### Table of mean nearest-neighbour distance and formation energy for crystals that contain phosphorus

For 18 crystals that contain phosphorus, the mean nearest-neighbour distance and formation energy were calculated with r2SCAN using VASP 6.6.1, and the results are collected below.

| crystal | structure | mean nearest-neighbour distance (Å) | formation energy (eV/atom) |
|---|---|---|---|
| SrCa2PN | P4/mmm | 2.595 | −1.125 |
| Cs2HfPCl | P-6m2 | 3.070 | −0.898 |
| ZnAlPS | R3m | 2.317 | −0.875 |
| Al3B3SbP2N3 | P31m | 1.801 | −0.691 |
| Al2AsP | Pmc2_1 | 2.391 | −0.680 |
| GaAlP2 | Pmn2_1 | 2.364 | −0.631 |
| Al3Ga3AsP5 | P3m1 | 2.375 | −0.602 |
| Li2AlPTe | P4/mmm | 2.557 | −0.601 |
| Al2InAs2P | Imm2 | 2.454 | −0.554 |
| MnFeP | P-62m | 2.328 | −0.545 |
| AlIn4AsP4 | Cm | 2.490 | −0.433 |
| In4As3P | P-43m | 2.601 | −0.384 |
| ZnSnP2 | P-4m2 | 2.412 | −0.267 |
| Zn2Ge2As3P | C2 | 2.386 | −0.244 |
| In4PN3 | Pmm2 | 2.222 | −0.081 |
| Ga2SbAs2P | Imm2 | 2.473 | −0.068 |
| Zn2Pb2SbAsP2 | P1 | 2.485 | −0.063 |
| Nb2Cd3Sb2P2 | Cmm2 | 2.545 | 0.031 |

Knowing the mean nearest-neighbour distance of a crystal in this table tells you little about its formation energy.